# The formation energy and degree of spin polarisation near the Fermi level of crystals of four elements

The table below lists the formation energy and degree of spin polarisation near the Fermi level of 17 crystals of four elements. All values were calculated with r2SCAN using GPAW.

| crystal | structure | formation energy (eV/atom) | degree of spin polarisation (%) |
|---|---|---|---|
| Fe4AsC2Cl | P-6m2 | 0.25 | 36 |
| Ti2Cu5AgW2 | P4mm | 0.13 | 9 |
| Ti2Ta2Cu5Ag | P4mm | 0.04 | 9 |
| Mn4AsC2Cl | P-6m2 | −0.18 | 11 |
| MnFe2PdPt2 | P4/mmm | −0.34 | 53 |
| Nb3Co3Si2Ge | P-6 | −0.53 | 16 |
| Al5CoNi3Cu | P4mm | −0.57 | 3 |
| Al3CoNiPt | Amm2 | −0.74 | 10 |
| ZrCr2MoN4 | P3m1 | −0.77 | 15 |
| Nb2CrCN2 | Imm2 | −0.83 | 23 |
| FeRuBi2O6 | Cm | −1.18 | 100 |
| MgCdCu2O4 | Pm | −1.20 | 100 |
| InCuSn2O6 | Amm2 | −1.22 | 84 |
| FeRuBi2O6 | R3 | −1.22 | 100 |
| TiVPb2O6 | P4/mmm | −2.27 | 100 |
| VTlAgF6 | F-43m | −2.42 | 100 |
| Sr2TaRuO6 | P4/mmm | −2.71 | 82 |

A mean degree of spin polarisation near the Fermi level of 94 % is obtained for the 6 crystals that contain oxygen, as compared with 26 % for the others. The degree of spin polarisation near the Fermi level tends to be lower where the formation energy is higher. Comparison of Fe4AsC2Cl with Al5CoNi3Cu shows a departure from this pattern. The formation energy of Fe4AsC2Cl is higher (0.25 eV/atom compared with −0.57 eV/atom), whereas its degree of spin polarisation near the Fermi level is higher (36 % compared with 3 %).